This table collects band gap, minimum optical phonon frequency and lattice parameter a for 11 crystals of space group P3m1 that contain phosphorus, each calculated with PBE+D3 in CP2K.

| crystal | band gap (eV) | min. optical phonon at Γ (cm⁻¹) | a (Å) |
|---|---|---|---|
| In2SbP | 0.00 | 28 | 4.423 |
| In2AsP | 0.00 | 37 | 4.265 |
| AlIn2AsP2 | 0.49 | 41 | 4.132 |
| AlTlAsP | 0.00 | 46 | 4.125 |
| Ga2InSbP2 | 0.00 | 39 | 4.115 |
| Al3SbAsP | 0.61 | 55 | 4.092 |
| GaInP2 | 0.52 | 24 | 4.020 |
| Al2GaP3 | 1.61 | 98 | 3.875 |
| SiPbP2 | 0.23 | 61 | 3.755 |
| AlB2AsP2 | 0.61 | 105 | 3.469 |
| InBPN | 0.00 | 131 | 3.361 |

At the top of the range in lattice parameter a stands In2SbP with 4.423 Å. At the bottom stands InBPN with 3.361 Å. Crystals with a higher minimum optical phonon frequency mostly have a smaller lattice parameter a. The trend does not hold for AlIn2AsP2 and GaInP2. Although the minimum optical phonon frequency of AlIn2AsP2 is higher (41 cm⁻¹ versus 24 cm⁻¹), its lattice parameter a is larger (4.132 Å versus 4.020 Å). A mean lattice parameter a of 4.210 Å holds for the 3 crystals that contain antimony, against 3.875 Å for the rest.